### Crystals of two elements: density and mean nearest-neighbour distance

Calculations with MACE-MPA-0 in MACE 0.3.16 supplied the density and mean nearest-neighbour distance shown for the 15 crystals of two elements in this table. Mean atomic masses are listed for reference. They follow from the formulas rather than from the calculations.

| crystal | structure | density (g/cm³) | mean atomic mass (u) | mean nearest-neighbour distance (Å) |
|---|---|---|---|---|
| LiCu | CsCl type | 4.54 | 35 | 2.56 |
| AlCo | Pmmn | 5.79 | 43 | 2.43 |
| CoSi | P6_3/mmc | 4.84 | 44 | 2.24 |
| MoP | rock salt | 7.10 | 63 | 2.46 |
| YNi3 | Cu3Au type | 7.58 | 66 | 2.74 |
| Co3Pd | Cmmm | 9.62 | 71 | 2.58 |
| IrO2 | Pa-3 | 12.19 | 75 | 2.03 |
| Mn2Sb | P4/nmm | 7.69 | 77 | 2.70 |
| BaGe2 | CdI2 type | 5.45 | 94 | 2.89 |
| NbMo3 | P2/m | 9.71 | 95 | 2.75 |
| NbRu | CsCl type | 9.98 | 97 | 2.76 |
| RuMo2 | I4/mmm | 10.68 | 98 | 2.72 |
| Ag3Sn | Imm2 | 9.31 | 111 | 2.97 |
| TiAu | P-3m1 | 11.43 | 122 | 2.81 |
| Gd2In | P6_3/mmc | 8.21 | 143 | 3.22 |

- Sorting the table by mean nearest-neighbour distance shows the mean atomic mass changing in the same direction in most cases, if not in all.
- Not every pair follows it, however. For LiCu the mean nearest-neighbour distance is 2.56 Å and for IrO2 it is 2.03 Å, so LiCu has the larger mean nearest-neighbour distance, but its mean atomic mass of 35 u is lower than the 75 u found for IrO2.
- The largest mean nearest-neighbour distance in the set belongs to Gd2In (3.22 Å), and the smallest belongs to IrO2 (2.03 Å).